### Calculated maximum atomic spin moment and gap between filled and empty levels of point defects in crystals that contain chlorine

Listed below are the maximum atomic spin moment and gap between filled and empty levels of 9 point defects in crystals that contain chlorine, as calculated using HSE06@PBE and the GPAW code. All structures used here were relaxed beforehand with r2SCAN.

```
crystal,crystal structure,defect,max. spin moment of an atom (μB),gap between filled and empty levels (eV)
NaCl,rock salt,"Cl vacancy, cell of 31 atoms",0.01,0.862
BaCl2,Pnma,"Cl vacancy (3-fold site), cell of 23 atoms",0.02,0.888
AlCl3,–,"Cl vacancy, sheet, cell of 31 atoms",0.09,2.076
KClO3,P2_1/m,"Te-doped, cell of 40 atoms",0.15,1.858
Mg4AsBr3Cl2,P-62m,"Mg vacancy (next to 2 As and 3 Br), cell of 29 atoms",0.28,1.929
CaCl2,Pnnm,25% Sb,0.35,1.444
SrClF,P4/nmm,"S-doped, cell of 24 atoms",0.43,1.961
MgZn3Cl8,P1,"S-doped, cell of 24 atoms",0.46,2.320
BaClF,P4/nmm,25% O,0.47,2.725
```

There is a tendency for the gap between filled and empty levels to increase along with the maximum atomic spin moment: crystals with a larger maximum atomic spin moment mostly have a larger gap between filled and empty levels. An exception is CaCl2 with 25% Sb: its maximum atomic spin moment (0.35 μB) is larger than that of the Cl vacancy in AlCl3 (0.09 μB), yet its gap between filled and empty levels (1.444 eV) is smaller than that of the Cl vacancy in AlCl3 (2.076 eV). The largest gap between filled and empty levels in the table is that of BaClF with 25% O, at 2.725 eV, whereas the Cl vacancy in NaCl, at 0.862 eV, has the smallest.